Overview of band gap and mean nearest-neighbour distance in crystals that contain lithium

Here you will find 14 crystals that contain lithium together with their band gap and mean nearest-neighbour distance. Every value comes from an r2SCAN calculation run in VASP.

```
crystal               band gap (eV)  mean nearest-neighbour distance (Å)
LiF (CsCl type)               9.254                               2.1694
Li5TaO5 (C2/m)                4.289                               1.9548
CaLiGa (P-6m2)                0.000                               2.9297
LiInC (half-Heusler)          0.346                               2.3277
LiCu (P4/mmm)                 0.000                               2.5206
LiBiSe2 (R-3m)                1.389                               2.8672
LiMn2O4 (spinel)              0.000                               1.9244
LiZn (Fd-3m)                  0.000                               2.6425
CsRbLiInCl6 (R3m)             3.991                               2.7471
LiLaNb2O7 (I-4m2)             2.051                               2.0111
LiZnGa2 (P2/m)                0.000                               2.6652
Na3LiI4 (P-43m)               4.505                               2.8945
NaLi2Hg (Heusler)             0.000                               2.9582
LiMgN (half-Heusler)          3.014                               2.1457
```

- The mean nearest-neighbour distance spans from 1.9244 Å for LiMn2O4 up to 2.9582 Å for NaLi2Hg.
- In this table, mean nearest-neighbour distance and band gap do not appear to be related in any clear way.
- Although CaLiGa and Na3LiI4 match closely in mean nearest-neighbour distance, at 2.9297 Å and 2.8945 Å, they differ clearly in band gap, at 0.000 eV and 4.505 eV.